Crystals of space group Amm2: calculated lattice parameter a and band gap

I ran rSCAN calculations in GPAW 26.7.0 for 6 crystals of space group Amm2, and the table below gives the lattice parameter a and band gap that came out of them. The mean atomic mass in the table is not a result of the calculations but follows directly from the formula.

```
crystal    mean atomic mass (u)  a (Å)  band gap (eV)
Al4AsP3                      34  3.907            1.7
Ti5NiSi2B                    41  3.352            0.0
AlGa3P4                      45  3.874            1.9
Al4As3P                      45  3.979            1.6
Ga4As3P                      67  3.981            1.2
In4As3P                      89  4.275            0.3
```

The largest lattice parameter a belongs to In4As3P and the smallest lattice parameter a belongs to Ti5NiSi2B, with values of 4.275 Å and 3.352 Å. The mean atomic mass follows the lattice parameter a fairly well, in the sense that crystals whose lattice parameter a is larger mostly have a higher mean atomic mass too.

Not every pair fits, though. Al4AsP3 has a lattice parameter a of 3.907 Å and Ti5NiSi2B one of 3.352 Å, so Al4AsP3 is the one with the larger lattice parameter a, and still its mean atomic mass of 34 u is lower than the 41 u of Ti5NiSi2B. With each step down the group for the one element that changes, the lattice parameter a increases, as the series Al4As3P 3.979 Å, Ga4As3P 3.981 Å, In4As3P 4.275 Å shows.